# Calculated mean nearest-neighbour distance and density for crystals of three elements

We calculated the mean nearest-neighbour distance and density of 12 crystals of three elements with SevenNet-l3i5, using SevenNet 0.13.0. The table shows the results. The column for mean atomic mass follows from the formula of each crystal and does not depend on the calculations.

```
crystal    structure  mean nearest-neighbour distance (Å)  density (g/cm³)  mean atomic mass (u)
Fe2Co3Pt3      P-4m2                                2.553            14.10                109.22
CoPtO2          R-3m                                1.942            11.24                 71.50
LiAu3O2         R-3m                                1.942            10.71                104.97
TaNbB2          Amm2                                2.152            10.69                 73.87
GeSnTe2         P2/m                                3.074             6.16                111.63
CsMnI3      P6_3/mmc                                3.160             4.52                113.71
SrZnO2          R-3m                                1.969             3.94                 46.25
Al5GaAs6        Pmm2                                2.483             3.83                 54.51
Na2NiO2       Cmc2_1                                2.077             3.77                 27.33
Rb2WCl6        Fm-3m                                2.673             3.47                 63.05
MgCrO4          Cmcm                                1.732             3.05                 23.38
HfSi3O8         Fmm2                                1.648             2.61                 32.56
```

As a tendency, the mean nearest-neighbour distance increases with the mean atomic mass, so crystals with a higher mean atomic mass mostly show a larger mean nearest-neighbour distance. The tendency does not hold for LiAu3O2 and Al5GaAs6. Although the mean atomic mass of LiAu3O2 is higher (104.97 u against 54.51 u), its mean nearest-neighbour distance is smaller (1.942 Å against 2.483 Å).

Another exception is found for CoPtO2. With 71.50 u, its mean atomic mass is higher than the 27.33 u of Na2NiO2, but its mean nearest-neighbour distance (1.942 Å) is smaller than that of Na2NiO2 (2.077 Å). The mean nearest-neighbour distance of CsMnI3, 3.160 Å, is the largest value in the table, and that of HfSi3O8, 1.648 Å, is the smallest.